**Computed band gap, energy above the bulk and electron affinity of sheets that contain bromine**

The table gives band gap, energy above the bulk and electron affinity of 8 sheets that contain bromine. These are calculated values, obtained with PBE+D3(BJ) in VASP 6.6.1.

```
crystal           form  band gap (eV)  energy above the bulk (J/m²)  electron affinity (eV)
CaHBr     single layer           4.23                          0.32                    2.62
NbSeSBr2  single layer           1.47                          0.30                    3.76
MoTe4Br   single layer           1.03                          0.41                    4.08
CdBr2         2 layers           3.04                          0.21                    4.16
NbSe2Br2      2 layers           0.95                          0.31                    4.16
NiBr2     single layer           0.77                          0.25                    5.15
CdGeBr6       2 layers           1.40                          0.21                    5.51
MgGeBr6       2 layers           1.50                          0.21                    5.56
```

The trend is negative. Crystals whose energy above the bulk is higher usually show a smaller electron affinity. NiBr2 and CdBr2 do not fit. With 0.25 J/m² against 0.21 J/m², NiBr2 has the higher energy above the bulk. Its electron affinity, 5.15 eV, is nonetheless larger than that of CdBr2, 4.16 eV.